### Fermi velocity, longitudinal speed of sound and elastic constant C11 of crystals of space group R-3m

We calculated the Fermi velocity, longitudinal speed of sound and elastic constant C11 of 9 crystals of space group R-3m. The method was PBEsol. The calculations ran in VASP 6.6.1.

| crystal | mean Fermi velocity (×10⁵ m/s) | longitudinal speed of sound (km/s) | C11 (GPa) |
|---|---|---|---|
| SrSi2 | 4.46 | 5.99 | 119.62 |
| GaSb | 12.89 | 3.99 | 90.14 |
| Sc2AsSe | 5.81 | 5.69 | 162.71 |
| Pb2HN | 8.09 | 3.01 | 108.62 |
| InAuO2 | 1.92 | 4.32 | 172.28 |
| Hf2AlC | 5.51 | 5.16 | 303.95 |
| Ni2SeS | 4.95 | 5.41 | 208.29 |
| ZrAlC2 | 4.41 | 7.79 | 379.88 |
| Ti2CO | 4.90 | 9.10 | 437.07 |

The longitudinal speed of sound and the elastic constant C11 tend to rise together. There may be exceptions. Compare SrSi2 with Hf2AlC. SrSi2 has a longitudinal speed of sound of 5.99 km/s, Hf2AlC one of 5.16 km/s. Still, SrSi2 has a lower elastic constant C11, with 119.62 GPa against 303.95 GPa. Ti2CO has the highest longitudinal speed of sound, with 9.10 km/s. Pb2HN has the lowest, with 3.01 km/s.